The following 10 crystals that contain oxygen were calculated with r2SCAN in Quantum ESPRESSO, and the table gives their minimum direct gaps. All calculations used geometries relaxed beforehand with PBE. Mean atomic masses follow from the formula of each crystal and are not results of the calculations.

```
crystal  structure  mean atomic mass (u)  minimum direct gap (eV)
SiO2        P3_221                  20.0                     6.53
YAlO3          R32                  32.8                     4.85
TiO2         Fd-3m                  26.6                     3.83
MgTi2O5       Cmcm                  25.0                     3.39
MgZnO2      P4/mmm                  30.4                     3.27
MgO          Pm-3n                  20.2                     3.26
ZrTiO4       I-4m2                  33.8                     3.03
Nb2O5         Cmmm                  38.0                     2.66
TaClO2      P4/mmm                  62.1                     2.24
MgZn3O4         Cm                  35.6                     1.76
```

At the upper end of the minimum direct gap range is SiO2 with 6.53 eV. At the lower end is MgZn3O4 with 1.76 eV. Crystals with a higher mean atomic mass tend to have a smaller minimum direct gap, though not in every case. The tendency does not hold for YAlO3 compared with MgO. With a higher mean atomic mass (32.8 u, against 20.2 u for MgO), YAlO3 has a larger minimum direct gap, 4.85 eV against 3.26 eV. SiO2 (mean atomic mass 20.0 u) and MgO (mean atomic mass 20.2 u) are nearly matched in mean atomic mass. Their minimum direct gaps, 6.53 eV and 3.26 eV, are not.